Crystals that contain antimony and their calculated density and mean nearest-neighbour distance

Calculations with UPET 0.3.1 at the PET-OMAD-S level supply the density and mean nearest-neighbour distance of the 20 crystals that contain antimony assembled in the table. The mean atomic mass given in the table is not a calculated result but follows directly from the chemical formula.

| crystal | mean atomic mass (u) | density (g/cm³) | mean nearest-neighbour distance (Å) |
|---|---|---|---|
| K3Sb (P6_3/mmc) | 59.8 | 2.382 | 3.5001 |
| La2Sb (I4/mmm) | 133.2 | 6.975 | 3.2825 |
| GeSnSb2 (P-3m1) | 108.7 | 6.931 | 2.9280 |
| WSb2 (I4/mcm) | 142.5 | 11.524 | 2.8513 |
| Hg2BiSbAs2 (Pm) | 147.0 | 9.142 | 2.8234 |
| Mg2Ag2SbAs (P-4m2) | 76.8 | 6.012 | 2.7329 |
| In3AgSb2Se2 (P-4m2) | 106.7 | 5.750 | 2.6955 |
| SbSe2 (C2/c) | 93.2 | 5.665 | 2.6875 |
| AlGaInSb3 (P1) | 96.1 | 5.218 | 2.6750 |
| In4Sb2AsP (Pm) | 101.1 | 5.494 | 2.6443 |
| Al3Sb2P (I4/mmm) | 59.2 | 4.740 | 2.5865 |
| Ga8Sb3As5 (Cm) | 81.1 | 5.426 | 2.4862 |
| Al4SbAs2P (Pm) | 51.3 | 3.607 | 2.4453 |
| Al3GaSbAs2P (Pm) | 56.7 | 3.988 | 2.4390 |
| Al6SbAs4P (Cm) | 51.2 | 3.635 | 2.4389 |
| Ga4SbP3 (Amm2) | 61.7 | 4.650 | 2.3887 |
| InB2Sb3 (Imm2) | 83.6 | 6.269 | 2.3678 |
| K2NbSbO6 (P4/mmm) | 38.9 | 5.101 | 2.1543 |
| LiLaSb2O7 (I-4m2) | 45.6 | 5.474 | 2.0397 |
| B8SbAsP6 (Amm2) | 29.3 | 3.911 | 1.9740 |

B8SbAsP6 has the smallest mean nearest-neighbour distance in the table, 1.9740 Å, whereas that of K3Sb, 3.5001 Å, is the largest. In most of these crystals a higher mean atomic mass is matched by a larger mean nearest-neighbour distance, although this holds as a tendency rather than a rule. One pair that goes against it is In4Sb2AsP and K3Sb. Although In4Sb2AsP has the higher mean atomic mass, 101.1 u compared with 59.8 u, its mean nearest-neighbour distance of 2.6443 Å is smaller than the 3.5001 Å of K3Sb. With almost matching mean atomic masses of 59.8 u and 59.2 u, K3Sb and Al3Sb2P nonetheless differ distinctly in mean nearest-neighbour distance (3.5001 Å versus 2.5865 Å).